On the mean nearest-neighbour distance and surface energy of films with (001) faces that contain antimony

The 8 films with (001) faces that contain antimony in the following table are characterised by their mean nearest-neighbour distance and surface energy, each value being the result of a calculation with SevenNet-0 in SevenNet.

| crystal | crystal structure | film | mean nearest-neighbour distance (Å) | surface energy (J/m²) |
|---|---|---|---|---|
| PdSb2(001) | Pa-3 | 9.8 Å | 2.692 | 0.3 |
| LaSbTe(001) | P4/nmm | 9.4 Å | 3.256 | 0.2 |
| Ni3Sn2Sb2(001) | C2/m | 5.2 Å | 2.522 | 0.5 |
| YSb(001) | rock salt | 12.2 Å | 3.057 | 0.5 |
| ZnSb2O6(001) | P4_2/mnm | 9.3 Å | 1.962 | 1.7 |
| Mn2AlSb(001) | P2_1 | 4.9 Å | 2.517 | 0.8 |
| NaSb(001) | P2_1/c | 16.4 Å | 3.075 | 0.1 |
| TaSb2(001) | C2/m | 14.3 Å | 2.851 | 1.3 |

Comparing the mean nearest-neighbour distance with the surface energy, one finds that a larger mean nearest-neighbour distance goes with a lower surface energy in most of the table. The tendency does not hold everywhere. Compared with Ni3Sn2Sb2(001), TaSb2(001) has the larger mean nearest-neighbour distance (2.851 Å against 2.522 Å) but a surface energy that is higher, 1.3 J/m² against 0.5 J/m².